For 10 crystals of space group R3m that contain antimony I calculated the lattice parameter a and degree of spin polarisation near the Fermi level with PBEsol, running the calculations in VASP 6.6.1. The results are in the table that follows.

\begin{tabular}{lrr}
\hline
crystal & a (Å) & degree of spin polarisation (\%) \\
\hline
TiCrCo2Sb2 & 4.09 & 99.96 \\
Mn2CoNiSb2 & 4.07 & 96.54 \\
Co2Pt2SnSb & 4.27 & 70.80 \\
Cr2Pt2SnSb & 4.32 & 56.81 \\
Mn2CdPdSb2 & 4.46 & 38.94 \\
Mn2CdCuSb2 & 4.02 & 23.81 \\
VCdSb2 & 4.43 & 22.44 \\
Mn2CdNiSb2 & 3.99 & 14.78 \\
Co2Cu3AgSb2 & 4.03 & 9.11 \\
Pt2Re2SnSb & 4.41 & 0.04 \\
\hline
\end{tabular}

- I find the highest degree of spin polarisation near the Fermi level for TiCrCo2Sb2, 99.96 %, and the lowest for Pt2Re2SnSb, 0.04 %.
- Knowing the degree of spin polarisation near the Fermi level of a crystal in this table tells me little about its lattice parameter a.
- Of the crystals in the table, 4 contain cobalt. Their mean degree of spin polarisation near the Fermi level is 69.10 %, while the others average 26.14 %.